# Results for crystals of space group Cmcm: volume per atom and formation energy

The table lists the volume per atom and formation energy of 7 crystals of space group Cmcm, as calculated with SevenNet-0 in SevenNet. The mean atomic mass follows from the chemical formula alone and is not a result of the calculations.

| crystal | volume per atom (Å³) | formation energy (eV/atom) | mean atomic mass (u) |
|---|---|---|---|
| Ca4BiSbO | 26.566 | −1.588 | 72.4 |
| TaSbO5 | 19.014 | −1.956 | 54.7 |
| Rb2PbO3 | 21.432 | −1.246 | 71.0 |
| LiClO4 | 12.690 | −0.576 | 17.7 |
| TiSi2 | 14.351 | −0.599 | 34.7 |
| GdCN2F | 12.493 | −1.686 | 43.3 |
| Hf3Pt2Si3 | 16.933 | −1.005 | 126.2 |

The largest volume per atom in the table belongs to Ca4BiSbO, at 26.566 Å³, and the smallest to GdCN2F, at 12.493 Å³. The table shows a tendency for the volume per atom to be larger in crystals whose mean atomic mass is higher. The tendency does not hold for every pair. For Hf3Pt2Si3, the mean atomic mass is higher than for Rb2PbO3 (126.2 u and 71.0 u), but the volume per atom is smaller (16.933 Å³ and 21.432 Å³). Averaged over the 4 crystals that contain oxygen, the volume per atom is 19.925 Å³. For the remaining crystals the mean is 14.592 Å³.